**Crystals that contain oxygen: density and elastic constant C44**

Each row gives the calculated density and elastic constant C44 of one of 15 crystals that contain oxygen (MACE-MPA-0+D3(BJ), MACE).

```
crystal,density (g/cm³),C44 (GPa)
Hf2TiNbO8 (I-42m),8.1,17
NaLaHf2O6 (P4/mmm),7.5,59
LuAlGa2O6 (R3),7.1,81
TiCd2SiO6 (Fm-3m),6.4,111
ScAl2Ga2In3O12 (R3),6.0,79
BaTiO3 (R3m),5.9,50
Y4As2O3 (P-6m2),5.4,7
Y2O3 (R-3c),5.1,63
Sc3Al2Ga2InO12 (R3),5.1,85
Zr2TiSiO8 (I-4),5.1,26
Sc2Zn2CdO6 (R3m),5.0,23
MgScGaO4 (R3m),4.2,69
Mg4SiGeO8 (F-43m),3.9,116
SnSiO4 (P-3m1),2.6,1
CO2 (Fd-3m),2.4,216
```

Here density and elastic constant C44 vary without a clear connection. The highest density belongs to Hf2TiNbO8 (8.1 g/cm³), the lowest to CO2 (2.4 g/cm³).